## Maximum atomic spin moment and maximum gap near the Fermi level of point defects in crystals that contain caesium

The table lists the maximum atomic spin moment and maximum gap near the Fermi level of 7 point defects in crystals that contain caesium. All values were calculated with PBEsol in VASP 6.6.1. The crystal structures were relaxed beforehand with PBE.

```
crystal,crystal structure,defect,max. spin moment of an atom (μB),max. gap near the Fermi level (eV)
CsBe2BO3F2,R32,"Ge-doped, cell of 36 atoms",0.31,3.3
CsNaH2O2,Pm,"Na vacancy, cell of 47 atoms",0.20,2.7
CsK3Br4,Im-3m,25% Se,0.48,2.5
CsBr,I4/mmm,"H interstitial, −1.5% biaxial strain in the (001) plane, cell of 33 atoms",0.33,2.2
Cs2SnCl6,Fm-3m,"Cl vacancy, cell of 35 atoms",0.30,1.7
Cs2BiSbO4,C2,12.5% N,0.27,1.6
CsHgF3,P4/mmm,"H interstitial, +2% biaxial strain in the (001) plane, cell of 31 atoms",0.34,0.4
```

Sort the crystals by maximum atomic spin moment. The maximum gap near the Fermi level then follows no clear trend. The mean maximum gap near the Fermi level is 2.5 eV for the 3 crystals that contain oxygen. It is 1.7 eV for the others.